### Crystals of space group Cmmm: density and Poisson's ratio

Below are density and Poisson's ratio for 9 crystals of space group Cmmm. Every value is a calculated result. The calculations used PBEsol and were run in the unnamed plane-wave code.

| crystal | density (g/cm³) | Poisson's ratio |
|---|---|---|
| Ba2Cu3O5 | 6.20 | 0.305 |
| In3Ni2Au | 9.91 | 0.323 |
| AlW7 | 17.52 | 0.298 |
| SnPb3Se4 | 7.87 | 0.266 |
| Zr3VC4 | 6.61 | 0.213 |
| Al4Ni3Cu | 6.02 | 0.296 |
| Ti6CoNi2W3 | 9.82 | 0.348 |
| SnPb5Se2S4 | 7.60 | 0.276 |
| TiNb | 6.90 | 0.384 |

In this table, the density and the Poisson's ratio show no clear relation. The density ranges from 6.02 g/cm³ for Al4Ni3Cu to 17.52 g/cm³ for AlW7.